# Surface energy, work function and density of states near the Fermi level in films that contain hafnium

Listed are 12 films that contain hafnium with their surface energy, work function and density of states near the Fermi level, as calculated with r2SCAN in VASP.

```
crystal,crystal structure,film,surface energy (J/m²),work function (eV),DOS within 0.2 eV of the Fermi level (states/eV per atom)
Hf2TiC3(110),I4/mmm,11.3 Å,1.771,4.2,0.132
HfCr2(10-10),P6_3/mmc,13.0 Å,2.804,3.7,0.909
ZrHfCo4Si4(010),C2/m,3.7 Å,2.576,4.7,0.760
HfTiC(010),Cmmm,15.3 Å,2.687,3.6,0.601
Hf2Ta3(001),C2/m,5.8 Å,2.362,3.4,1.197
Zr2Hf3N5(010),Immm,6.8 Å,1.613,2.1,0.406
ZrHfC2(10-10),R-3m,5.7 Å,3.975,4.0,0.640
HfNi3(0001),R-3m,6.3 Å,2.397,4.6,0.834
Hf3CN2(001),Immm,9.6 Å,2.801,2.8,0.414
HfTaNbC3(100),Imm2,9.5 Å,3.540,3.7,0.300
ZrHfNbN3(11-20),P3m1,6.3 Å,2.650,2.9,0.380
HfGe2(001),Cmcm,5.6 Å,1.411,4.3,0.487
```

Across the table, density of states near the Fermi level does not follow work function in any evident way. Of the crystals listed, ZrHfCo4Si4(010) has the largest work function (4.7 eV) and Zr2Hf3N5(010) the smallest work function (2.1 eV).